We calculated the net spin moment per atom and band gap of 6 crystals of space group Cm that contain sulfur with PBEsol, using SIESTA 5.4.2, and the results are given below. The mean atomic mass needed no calculation beyond the formula.

\begin{tabular}{lrrr}
\hline
crystal & net moment per atom (μB) & mean atomic mass (u) & band gap (eV) \\
\hline
MnZnS2 & 0.00 & 46 & 1.126 \\
MnCdSeS & 0.00 & 70 & 1.116 \\
MnZnCd2S4 & 0.62 & 59 & 0.932 \\
Cr5Te3S5 & 1.07 & 62 & 0.000 \\
Cr5Te5S3 & 1.08 & 76 & 0.000 \\
MnCdS2 & 1.25 & 58 & 0.675 \\
\hline
\end{tabular}

Averaged over the 3 crystals that contain cadmium, the band gap was 0.908 eV, compared with 0.375 eV for the others. Where the band gap was larger, the net spin moment per atom was usually smaller. One exception was MnCdS2: its band gap was larger than that of Cr5Te3S5 (0.675 eV against 0.000 eV), yet its net spin moment per atom was larger (1.25 μB against 1.07 μB).